The table that follows gathers 7 point defects in crystals that contain iridium together with their maximum shift of a host atom and outward shift of the neighbours. The values are not measured but calculated, with PET-OMAD-S as implemented in UPET.

```
crystal     crystal structure                                             defect  max. shift of a host atom (Å)  mean outward shift of neighbours (Å)
PtIrSi2                P2_1/m                Si-on-Ir antisite, cell of 32 atoms                           0.25                                   0.0
IrWO6                  P4/mmm                 W-on-Ir antisite, cell of 32 atoms                           0.04                                   0.0
ZrTaIr2Si2             Pmn2_1  Si-on-Ir antisite (site 2 of 2), cell of 24 atoms                           0.12                                   0.1
MgIr2Si               Heusler                Si-on-Ir antisite, cell of 32 atoms                           0.08                                   0.0
LaScIr4                 F-43m                Ir-on-Sc antisite, cell of 24 atoms                           0.33                                   0.0
Ga3In5Ir4               P-43m  Ga-on-In antisite (site 3 of 3), cell of 48 atoms                           0.14                                  -0.1
HfIr3              Cu3Au type                       Hf vacancy, cell of 31 atoms                           0.07                                  -0.1
```

For these crystals, outward shift of the neighbours and maximum shift of a host atom seem to vary independently of one another. No crystal in the table exceeds the Ir-on-Sc antisite in LaScIr4 in maximum shift of a host atom (0.33 Å), and none falls below the W-on-Ir antisite in IrWO6 (0.04 Å).